### Computed maximum shift of a host atom and outward shift of the neighbours for a set of silicon vacancies in crystals that contain tin

For 14 silicon vacancies in crystals that contain tin, the table reports the maximum shift of a host atom and outward shift of the neighbours. All entries come from PBEsol calculations that we run in VASP 6.6.1.

```
crystal	crystal structure	defect	max. shift of a host atom (Å)	mean outward shift of neighbours (Å)
Si3Sn	P3m1	Si vacancy (next to 1 Si and 3 Sn), cell of 35 atoms	0.45	-0.37
Si5SnC6	P3m1	Si vacancy (site 2 of 5), cell of 47 atoms	0.31	0.26
Si4Ge5Sn	R3m	Si vacancy (site 1 of 4), cell of 29 atoms	0.47	-0.28
Si5Ge3Sn4	Cm	Si vacancy (site 1 of 5), cell of 35 atoms	0.58	-0.42
Si8GeSn3	P31m	Si vacancy (next to 1 Ge and 3 Sn), cell of 35 atoms	0.41	-0.37
Si5Ge2SnC4	Cm	Si vacancy (site 2 of 5), cell of 23 atoms	1.88	-0.46
Si2Sn3	R-3m	Si vacancy (next to 4 Sn), cell of 29 atoms	1.83	-0.48
Si5Sn	P3m1	Si vacancy (site 2 of 5), cell of 23 atoms	0.88	-0.36
Si2SnO6	C2/c	Si vacancy, cell of 35 atoms	0.40	-0.10
HfSi2Ge2SnN8	P1	Si vacancy (site 2 of 2), cell of 27 atoms	0.47	0.27
Si3Sn2C	P3m1	Si vacancy (next to 4 Si), cell of 23 atoms	2.00	-0.58
Si2GeSnO8	Pmmm	Si vacancy (site 2 of 2), cell of 35 atoms	0.24	0.17
Si3Sn2	R3m	Si vacancy (site 6 of 6), cell of 29 atoms	0.78	-0.46
SiGe2Sn	Pmm2	Si vacancy, cell of 31 atoms	0.47	-0.33
```

The outward shift of the neighbours ranges from −0.58 Å for the Si vacancy in Si3Sn2C to 0.27 Å for the Si vacancy in HfSi2Ge2SnN8. A larger outward shift of the neighbours mostly goes with a smaller maximum shift of a host atom in this set.

One exception is the Si vacancy in Si4Ge5Sn: its outward shift of the neighbours is larger than that of the Si vacancy in Si8GeSn3 (−0.28 Å against −0.37 Å), yet its maximum shift of a host atom is larger (0.47 Å against 0.41 Å). Another exception involves the Si vacancy in Si2SnO6 and the Si vacancy in HfSi2Ge2SnN8. Here the Si vacancy in HfSi2Ge2SnN8 shows the larger outward shift of the neighbours, 0.27 Å against −0.10 Å, and nevertheless a larger maximum shift of a host atom, 0.47 Å against 0.40 Å for the Si vacancy in Si2SnO6.